A table of crystals that contain antimony with minimum optical phonon frequency and maximum zone-centre phonon frequency without LO shift

So we have 9 crystals that contain antimony. For each, the table shows the minimum optical phonon frequency and maximum zone-centre phonon frequency without LO shift, calculated with PET-OMat-S. The code was UPET 0.3.1.

```
crystal            min. optical phonon at Γ (cm⁻¹)  max. phonon at Γ, no LO shift (cm⁻¹)
Al2B2SbN3 (P3m1)                                38                                962.67
Sb4Te5Se (Cm)                                   38                                166.95
FeNi2Sb (Heusler)                              121                                187.35
TaSbO5 (Cmcm)                                 -145                                996.25
Ga5In2Sb5As2 (Cm)                               36                                224.46
AlIn2SbAs4 (P3m1)                               32                                299.25
OsSb2 (Pnnm)                                    87                                225.99
GeSb2Te2S2 (Cm)                               -142                                310.08
LiSbS2 (Pmmm)                                  -54                                360.50
```

Which crystal has the highest minimum optical phonon frequency? That's FeNi2Sb, at 121 cm⁻¹. The lowest belongs to TaSbO5, at -145 cm⁻¹. The maximum zone-centre phonon frequency without LO shift and the minimum optical phonon frequency mostly pull in opposite directions. The crystals with the higher maximum zone-centre phonon frequency without LO shift tend to have the lower minimum optical phonon frequency. But look at Al2B2SbN3 and AlIn2SbAs4. Al2B2SbN3 has the higher maximum zone-centre phonon frequency without LO shift, 962.67 cm⁻¹ against 299.25 cm⁻¹. Yet its minimum optical phonon frequency is higher: 38 cm⁻¹ against 32 cm⁻¹. The table lists phonon frequencies. A negative number in it is really an imaginary frequency. And an imaginary frequency means the structure isn't stable in this form.